Table of mean nearest-neighbour distance and maximum zone-centre phonon frequency without LO shift for crystals of four elements

For 9 crystals of four elements, the mean nearest-neighbour distance and maximum zone-centre phonon frequency without LO shift were calculated with PET-OMat-S in UPET and are given in the table.

```
crystal              mean nearest-neighbour distance (Å)  max. phonon at Γ, no LO shift (cm⁻¹)
GaIn2As2N (P3m1)                                    2.32                                 528.7
Sr2PdIrO6 (I4/m)                                    2.11                                 635.9
LaYSc2O6 (P4/mmm)                                   2.19                                 802.7
Al3CuAs2Te2 (P-4m2)                                 2.53                                 364.1
Sc2Ga2InN5 (R3m)                                    2.21                                 642.8
In8Co2AgAu (P422)                                   2.84                                 177.5
Pb6Te3Se2S (C2/m)                                   3.12                                 139.8
Al3SbAsN (P3m1)                                     2.24                                 649.1
SrPt2BiP (I4mm)                                     2.68                                 224.2
```

A tendency is seen for the mean nearest-neighbour distance to be smaller in crystals whose maximum zone-centre phonon frequency without LO shift is higher. This does not hold for Al3SbAsN and Sr2PdIrO6. The maximum zone-centre phonon frequency without LO shift of Al3SbAsN is higher, 649.1 cm⁻¹ against 635.9 cm⁻¹, while its mean nearest-neighbour distance is larger, 2.24 Å against 2.11 Å. The mean nearest-neighbour distance ranges from 2.11 Å for Sr2PdIrO6 to 3.12 Å for Pb6Te3Se2S.